I ran HSE06 calculations in VASP 6.6.1 for 7 crystals of space group I-42d that contain oxygen, and the table gives the resulting minimum direct gaps. I used structures that had been relaxed beforehand with r2SCAN. I took the mean atomic mass directly from the formula, as it did not come out of the calculations.

| crystal | mean atomic mass (u) | minimum direct gap (eV) |
|---|---|---|
| MgCdO2 | 42.2 | 2.67 |
| NaBO2 | 16.4 | 8.46 |
| AgBO2 | 37.7 | 3.33 |
| Al2CO | 20.5 | 3.30 |
| LiBO2 | 12.4 | 9.28 |
| SnO2 | 50.2 | 4.01 |
| SiO2 | 20.0 | 7.71 |

Crystals with a higher mean atomic mass mostly had a smaller minimum direct gap. This did not hold for SnO2 compared with Al2CO. With a higher mean atomic mass of 50.2 u against 20.5 u, SnO2 still had a larger minimum direct gap, 4.01 eV against 3.30 eV.

For the 3 crystals that contain boron, the minimum direct gap averaged 7.02 eV, compared with 4.42 eV for the remaining ones. LiBO2 had the largest minimum direct gap in the table (9.28 eV), and MgCdO2 had the smallest minimum direct gap (2.67 eV).